**Net spin moment per atom and mean nearest-neighbour distance for a set of films with (11-20) faces**

For 19 films with (11-20) faces we calculated the net spin moment per atom and mean nearest-neighbour distance with PBEsol, running VASP, and the results are summarised below.

```
crystal           crystal structure                    film  net moment per atom (μB)  mean nearest-neighbour distance (Å)
Cr3Mo2B10(11-20)                  –  7 Å, Mo at the surface                      0.06                               1.8625
Cr3W2B10(11-20)                   –   7 Å, W at the surface                      0.09                               1.8627
CoPtO2(11-20)                  R-3m                   8.4 Å                      0.14                               1.8894
MgFeO2(11-20)                  R-3m                   7.4 Å                      1.00                               2.0183
Ta3V2N5(11-20)                    –   7 Å, V at the surface                      0.32                               2.0842
FeSe(11-20)               NiAs type                   5.6 Å                      0.78                               2.3100
LiCrPBr(11-20)                 P3m1                   5.3 Å                      0.75                               2.3479
SrMn2P2(11-20)                P-3m1                   5.7 Å                      0.96                               2.3733
FeNi(11-20)                    R-3m                   4.9 Å                      1.70                               2.3938
Ni3Cu2Ru(11-20)                   –  7 Å, Ru at the surface                      0.62                               2.4416
CoW(11-20)                  WC type                   8.1 Å                      0.29                               2.4653
CoAg(11-20)                    R-3m                   8.0 Å                      0.83                               2.4681
CoPt(11-20)                 WC type                   9.4 Å                      1.13                               2.4802
CoPd(11-20)                    R-3m                   9.2 Å                      1.08                               2.4804
CrSe(11-20)               NiAs type                   7.4 Å                      1.70                               2.4872
GdZnSi(11-20)                 P-6m2                   8.2 Å                      2.44                               2.5805
MnTe(11-20)               NiAs type                   6.2 Å                      1.98                               2.6644
MnCdTe2(11-20)                 P3m1                   6.8 Å                      1.25                               2.6862
SrEuAsI(11-20)                  R3m                   8.9 Å                      1.75                               3.0004
```

GdZnSi(11-20) has the largest net spin moment per atom in the table (2.44 μB), and Cr3Mo2B10(11-20) the smallest net spin moment per atom (0.06 μB). On the whole, the mean nearest-neighbour distance is larger where the net spin moment per atom is larger. One exception is MgFeO2(11-20), whose net spin moment per atom of 1.00 μB is larger than the 0.29 μB of CoW(11-20), whilst its mean nearest-neighbour distance, 2.0183 Å, is smaller than 2.4653 Å.